**Computed band gaps of crystals that contain fluorine**

The values of band gaps in the table come from PBEsol calculations in the unnamed code on 7 crystals that contain fluorine. The column for mean atomic mass follows directly from each formula and involves no calculation of the crystal.

```json
[
  {"crystal": "NaF (Immm)", "mean atomic mass (u)": 21, "band gap (eV)": 6.2},
  {"crystal": "NaF (I4/mmm)", "mean atomic mass (u)": 21, "band gap (eV)": 6.1},
  {"crystal": "NaCaF3 (cubic perovskite)", "mean atomic mass (u)": 24, "band gap (eV)": 5.1},
  {"crystal": "FeF2 (rutile)", "mean atomic mass (u)": 31, "band gap (eV)": 0.2},
  {"crystal": "InF3 (R-3c)", "mean atomic mass (u)": 43, "band gap (eV)": 4.2},
  {"crystal": "YSF (P4/nmm)", "mean atomic mass (u)": 47, "band gap (eV)": 1.1},
  {"crystal": "Cs2BrF (R-3m)", "mean atomic mass (u)": 91, "band gap (eV)": 4.4}
]
```

At 6.2 eV, the band gap of NaF (Immm) exceeds that of every other crystal here, and at 0.2 eV, the band gap of FeF2 falls below all the rest. Crystals with a larger band gap mostly have a lower mean atomic mass.

One exception involves Cs2BrF and FeF2. The band gap of Cs2BrF is larger (4.4 eV against 0.2 eV), but its mean atomic mass is higher (91 u against 31 u). Splitting the table, we find a mean band gap of 5.8 eV for the 3 crystals that contain sodium and of 2.5 eV for all others.

With PBEsol, calculated band gaps usually come out smaller than measured.